### Calculated bulk modulus, mean nearest-neighbour distance and shear modulus of crystals of space group R3

The entries in the table are the bulk modulus, mean nearest-neighbour distance and shear modulus of 6 crystals of space group R3, computed with EAM in LAMMPS 22 Jul 2025.

```
crystal,bulk modulus (GPa),mean nearest-neighbour distance (Å),shear modulus (GPa)
Ta3W4,254.90,2.7479,111.37
Co3PdPt3,245.81,2.5933,66.55
Fe3PdPt3,224.65,2.5745,55.08
Ta3CoW2Mo3,218.67,2.6880,93.69
Ta3Co2WMo3,189.06,2.6532,76.60
Co3Ni3Pd,170.87,2.5041,60.87
```

Of the crystals listed, Ta3W4 has the largest mean nearest-neighbour distance, 2.7479 Å, and Co3Ni3Pd the smallest, 2.5041 Å. Crystals with a larger mean nearest-neighbour distance tend to have a higher shear modulus as well, although the trend is not without exceptions. An exception is found in Fe3PdPt3 and Co3Ni3Pd, where the crystal with the larger mean nearest-neighbour distance, Fe3PdPt3 (2.5745 Å against 2.5041 Å), has the lower shear modulus, 55.08 GPa against 60.87 GPa.